Crystals of space group Cm: effective electron mass, band gap and volume per atom

The following table gives the effective electron mass, band gap and volume per atom for 9 crystals of space group Cm. The values are results of vdW-DF-C09 calculations run in SIESTA.

| crystal | electron mass (mₑ) | band gap (eV) | volume per atom (Å³) |
|---|---|---|---|
| Al2GaInO6 | 0.28 | 2.28 | 10.90 |
| Ba2SrTi3O9 | 0.70 | 1.99 | 12.46 |
| LaTa2AlO8 | 0.86 | 3.06 | 14.15 |
| YAl3P2N2 | 0.36 | 0.74 | 16.48 |
| YAl3P3N | 0.47 | 1.10 | 19.68 |
| Cd4HgS5 | 0.09 | 0.82 | 24.61 |
| Mg4Zn2Te3S3 | 0.21 | 1.21 | 26.36 |
| Cd4HgSe5 | 0.03 | 0.30 | 28.05 |
| Cd4HgTe5 | 0.04 | 0.47 | 33.90 |

Among the entries, LaTa2AlO8 has the largest effective electron mass, at 0.86 mₑ, and Cd4HgSe5 has the smallest effective electron mass, at 0.03 mₑ. The data suggest that effective electron mass and band gap are linked, in the sense that a larger band gap is mostly found together with a larger effective electron mass. A counterexample is provided by YAl3P2N2 and Mg4Zn2Te3S3. The former has the larger effective electron mass, 0.36 mₑ as opposed to 0.21 mₑ, but the smaller band gap, 0.74 eV as opposed to 1.21 eV. Taken as a group, the 3 crystals that contain cadmium have a mean effective electron mass of 0.05 mₑ, against 0.48 mₑ for the rest of the table. Along the series Cd4HgS5 0.09 mₑ, Cd4HgSe5 0.03 mₑ, Cd4HgTe5 0.04 mₑ, in which a single element is replaced by the next one down its group, the effective electron mass does not change monotonically.